### Formation energy and band gap for crystals that contain cadmium

The following 8 crystals that contain cadmium are listed with their formation energy and band gap, as calculated in GPAW 26.7.0 with PBEsol.

| crystal | structure | formation energy (eV/atom) | band gap (eV) |
|---|---|---|---|
| CdCuAgSiSe4 | I-4 | -0.335 | 0.2 |
| RbCd2AsSe | I-4m2 | -0.391 | 0.0 |
| CdHgS2 | Cm | -0.430 | 0.2 |
| MgCd3Te2Se2 | P3m1 | -0.584 | 0.3 |
| ZnCd4Se3S2 | Cm | -0.608 | 0.7 |
| Mg2Zn3CdS6 | P3m1 | -0.975 | 1.7 |
| MgCdS2 | I-42d | -1.033 | 2.1 |
| MnCrCdO4 | C2/c | -1.600 | 0.6 |

As a tendency, formation energy is lower in crystals whose band gap is larger. Against the tendency: band gap 1.7 eV for Mg2Zn3CdS6 and 0.6 eV for MnCrCdO4, formation energy -0.975 eV/atom and -1.600 eV/atom. The formation energy of Mg2Zn3CdS6 is thus higher despite its larger band gap. Formation energy ranges from -1.600 eV/atom for MnCrCdO4 to -0.335 eV/atom for CdCuAgSiSe4.

With PBEsol, calculated band gaps usually fall below measurement.